The exciton binding energy and energy of the first bright exciton of 8 crystals that contain indium were computed with HSE06+BSE in VASP. The table collects the results. All structures were first relaxed with r2SCAN. Unlike the other columns, the mean atomic mass comes from the formula, not from the calculations.

| crystal | structure | mean atomic mass (u) | binding energy of the lowest direct exciton (eV) | first bright exciton (eV) |
|---|---|---|---|---|
| Ba3In2O6 | I4/mmm | 67.1 | 0.4 | 2.23 |
| ScInC3N6 | Cm | 25.4 | 0.6 | 2.56 |
| VInO4 | Cmcm | 38.3 | 1.1 | 3.71 |
| NbInO4 | P2/c | 45.3 | 0.5 | 4.46 |
| NbInO4 | C2/m | 45.3 | 1.0 | 4.57 |
| TaNbIn2O8 | P2 | 52.6 | 0.6 | 4.57 |
| Sr2NbInO6 | Fm-3m | 47.9 | 1.0 | 4.78 |
| Ba2TaInO6 | Fm-3m | 66.6 | 1.2 | 5.24 |

At 5.24 eV, the energy of the first bright exciton of Ba2TaInO6 is the highest in the set. The energy of the first bright exciton of Ba3In2O6 is the lowest, at 2.23 eV. Crystals with a larger exciton binding energy mostly have a higher energy of the first bright exciton as well. The tendency does not hold for VInO4 and TaNbIn2O8. Although the exciton binding energy of VInO4 is larger (1.1 eV against 0.6 eV), its energy of the first bright exciton is lower (3.71 eV against 4.57 eV). Averaged over the 4 crystals that contain niobium, the energy of the first bright exciton is 4.60 eV. The other crystals average 3.44 eV.